# Minimum optical phonon frequency and lattice parameter a of crystals of space group P3m1

Here we look at 16 crystals of space group P3m1. For each one, the minimum optical phonon frequency and lattice parameter a were computed with r2SCAN+D3(BJ), using the unnamed plane-wave code, and the results are collected in the table.

```json
[
  {"crystal": "YScAlN3", "min. optical phonon at Γ (cm⁻¹)": 149, "a (Å)": 3.18},
  {"crystal": "Nb3VC2", "min. optical phonon at Γ (cm⁻¹)": 83, "a (Å)": 3.07},
  {"crystal": "Si7SnC8", "min. optical phonon at Γ (cm⁻¹)": 81, "a (Å)": 3.13},
  {"crystal": "SbTeI", "min. optical phonon at Γ (cm⁻¹)": 64, "a (Å)": 4.26},
  {"crystal": "BiTeI", "min. optical phonon at Γ (cm⁻¹)": 61, "a (Å)": 4.36},
  {"crystal": "Zn2SeS", "min. optical phonon at Γ (cm⁻¹)": 47, "a (Å)": 3.88},
  {"crystal": "AlAgS2", "min. optical phonon at Γ (cm⁻¹)": 39, "a (Å)": 3.49},
  {"crystal": "ZrHfSe2S2", "min. optical phonon at Γ (cm⁻¹)": 24, "a (Å)": 3.71},
  {"crystal": "W2Te3Se", "min. optical phonon at Γ (cm⁻¹)": 22, "a (Å)": 3.47},
  {"crystal": "W2MoS6", "min. optical phonon at Γ (cm⁻¹)": 22, "a (Å)": 3.17},
  {"crystal": "HfSnSe2S2", "min. optical phonon at Γ (cm⁻¹)": 20, "a (Å)": 3.71},
  {"crystal": "W2Mo2Se3S5", "min. optical phonon at Γ (cm⁻¹)": 18, "a (Å)": 3.22},
  {"crystal": "In4Se3S", "min. optical phonon at Γ (cm⁻¹)": 18, "a (Å)": 3.98},
  {"crystal": "GaIn3Se3S", "min. optical phonon at Γ (cm⁻¹)": 18, "a (Å)": 3.91},
  {"crystal": "Ga3InTe4", "min. optical phonon at Γ (cm⁻¹)": 17, "a (Å)": 4.13},
  {"crystal": "AlAgO2", "min. optical phonon at Γ (cm⁻¹)": -42, "a (Å)": 2.85}
]
```

Start by finding the ends of the range. YScAlN3 has the highest minimum optical phonon frequency in the table, 149 cm⁻¹, and AlAgO2 has the lowest minimum optical phonon frequency, -42 cm⁻¹. It is worth checking whether lattice parameter a and minimum optical phonon frequency are related. In this table they show no clear connection. Even with nearly equal lattice parameter a, at 3.18 Å for YScAlN3 and 3.22 Å for W2Mo2Se3S5, the two crystals differ clearly in minimum optical phonon frequency, which is 149 cm⁻¹ and 18 cm⁻¹. When you read this table, keep in mind that any phonon frequency listed as negative is really an imaginary frequency. If one appears, the structure is not stable in the form given here. Calculations like these do not tell us whether all of these crystals can actually be made. Some of them exist only on paper.